## Calculated band gap, electron affinity and ionisation energy of single layers

Listed below are the band gap, electron affinity and ionisation energy of 8 single layers, as obtained from calculations at the vdW-DF-C09 level with SIESTA 5.4.2. The calculations were performed on structures that had been relaxed with PBE+D3(BJ) beforehand.

<table>
<tr><th>crystal</th><th>band gap (eV)</th><th>electron affinity (eV)</th><th>ionisation energy (eV)</th></tr>
<tr><td>MnBi2Te4</td><td>0.7</td><td>4.07</td><td>4.77</td></tr>
<tr><td>CdGeI4</td><td>2.0</td><td>3.95</td><td>5.92</td></tr>
<tr><td>HfNCl</td><td>2.2</td><td>4.52</td><td>6.76</td></tr>
<tr><td>WMoS4</td><td>1.8</td><td>4.08</td><td>5.91</td></tr>
<tr><td>WMoSe4</td><td>1.6</td><td>3.82</td><td>5.42</td></tr>
<tr><td>Bi2Te3</td><td>1.1</td><td>4.30</td><td>5.43</td></tr>
<tr><td>NiPtO4</td><td>0.6</td><td>6.90</td><td>7.49</td></tr>
<tr><td>Zr2Hf3S10</td><td>1.0</td><td>5.28</td><td>6.32</td></tr>
</table>

- With an ionisation energy of 7.49 eV, NiPtO4 stands at the top of the set. MnBi2Te4 stands at the bottom, with 4.77 eV.
- Crystals with a higher ionisation energy tend to have a larger electron affinity as well, although the trend is not without exceptions.
- CdGeI4 and Bi2Te3 go against this tendency. CdGeI4 has the higher ionisation energy of the two (5.92 eV against 5.43 eV). Yet its electron affinity is smaller: 3.95 eV against 4.30 eV.